The elastic constant C11, maximum zone-centre phonon frequency without LO shift and density shown here for 12 crystals of space group Pm-3m that contain nitrogen were obtained by calculation, with PBEsol as the method and the unnamed code as the program.

| crystal | C11 (GPa) | max. phonon at Γ, no LO shift (cm⁻¹) | density (g/cm³) |
|---|---|---|---|
| Sc3AgN | 153.6 | 439.9 | 5.1 |
| Ti4C3N | 583.1 | 606.1 | 5.2 |
| Sc3ZrN4 | 485.7 | 530.9 | 5.2 |
| Sc3NbN4 | 526.4 | 536.6 | 5.5 |
| Y3CuN | 145.1 | 399.6 | 5.6 |
| La3ScN | 105.6 | 257.2 | 6.0 |
| Y3CdN | 175.7 | 372.3 | 6.0 |
| Cr4C3N | 603.8 | 611.9 | 6.5 |
| Zr3HfCN3 | 581.1 | 556.2 | 8.8 |
| Zr3HfN4 | 612.0 | 509.1 | 9.0 |
| GaHg3N | 74.0 | 296.2 | 11.1 |
| Hf3SiN4 | 507.1 | 523.9 | 11.4 |

There is a tendency here: where the maximum zone-centre phonon frequency without LO shift is higher, the elastic constant C11 is mostly higher as well. Sc3NbN4 does not fit this tendency: its maximum zone-centre phonon frequency without LO shift is higher than that of Zr3HfN4 (536.6 cm⁻¹ against 509.1 cm⁻¹), yet its elastic constant C11 is lower (526.4 GPa against 612.0 GPa).